**Computed volume per atom and formation energy for crystals that contain oxygen**

Calculated values of volume per atom and formation energy for 10 crystals that contain oxygen are collected in the table. All calculations used revPBE and were run in SIESTA.

```
crystal            structure  volume per atom (Å³)  formation energy (eV/atom)
BaTi2PbO6               Imm2                  13.7                     -2.6769
CaSiO3      cubic perovskite                   9.6                     -2.6563
ZrSiO4                  Cmmm                  10.7                     -2.6514
LaTaGe2O8              I-4m2                  13.3                     -2.1974
WO3                  P-42_1m                  14.5                     -2.1231
AlBiO3              P6_3/mmc                  13.6                     -1.7445
BaCo2AsPO8                R3                  13.3                     -1.6341
CrFeO3                   R32                  10.2                     -1.5576
ZnO              zinc blende                  12.5                     -1.4186
MnCd3O4               P4/mmm                  13.4                     -1.0484
```

The formation energy ranges from -2.6769 eV/atom for BaTi2PbO6 to -1.0484 eV/atom for MnCd3O4. Across the table, the volume per atom varies without evident dependence on the formation energy. Although the formation energy is almost equal for the two crystals (-2.6769 eV/atom for BaTi2PbO6, -2.6514 eV/atom for ZrSiO4), they differ clearly in volume per atom (13.7 Å³ against 10.7 Å³).